## Ionisation energy, electron affinity, minimum direct gap and surface energy relative to the bulk and H2, films with (001) faces

Ionisation energy, electron affinity, minimum direct gap and surface energy relative to the bulk and H2 of 6 films with (001) faces, from PBE calculations in GPAW 26.7.0.

```
crystal     crystal structure              film  ionisation energy (eV)  electron affinity (eV)  minimum direct gap (eV)  surface energy against bulk and H2 (J/m²)
SiGe(001)                Pmma   5.6 Å, H-capped                     5.3                   3.383                      1.9                                      0.675
Sn(001)               diamond   5.0 Å, H-capped                     5.5                   3.882                      1.6                                      0.612
SiGe4(001)               C2/m  16.5 Å, H-capped                     4.6                   3.775                      0.8                                      0.532
Si3Ge(001)               C2/m   6.7 Å, H-capped                     5.2                   3.501                      1.8                                      0.488
Si(001)               diamond   6.8 Å, H-capped                     5.3                   3.608                      1.7                                      0.466
Ge(001)              P4_32_12   5.3 Å, H-capped                     5.2                   3.443                      1.9                                      0.458
```

Minimum direct gap tends to fall as electron affinity rises in this table. Against the trend, Sn(001) has a larger electron affinity than SiGe4(001), 3.882 eV against 3.775 eV, while its minimum direct gap of 1.6 eV is larger than the 0.8 eV of SiGe4(001).